### Shear modulus and formation energy of crystals that contain hafnium

Values: shear modulus and formation energy of 9 crystals that contain hafnium, obtained from MACE-MPA-0+D3(BJ) calculations run in MACE.

| crystal | structure | shear modulus (GPa) | formation energy (eV/atom) |
|---|---|---|---|
| HfGeO4 | P2_1/m | 42 | -2.735 |
| Hf4TeSe6S | P3m1 | 24 | -1.349 |
| HfTi2SnO8 | Imm2 | 94 | -2.997 |
| MgSc3HfIn3O12 | C2 | 27 | -2.740 |
| HfSnSe2S2 | Pm | 18 | -0.968 |
| ZrHfBr4Cl4 | P2 | 7 | -1.887 |
| Zr3Hf3Si2O16 | F222 | 89 | -3.498 |
| HfTiPb2O6 | P4/mmm | 89 | -2.623 |
| ZrHf3O8 | R-3m | 107 | -3.692 |

At the extremes of formation energy stand HfSnSe2S2 with -0.968 eV/atom and ZrHf3O8 with -3.692 eV/atom. Where the shear modulus is higher, the formation energy tends to be lower. Compare HfTiPb2O6 and MgSc3HfIn3O12: the shear modulus is 89 GPa against 27 GPa, so higher for HfTiPb2O6, but the formation energy of HfTiPb2O6, -2.623 eV/atom, is higher than the -2.740 eV/atom of MgSc3HfIn3O12.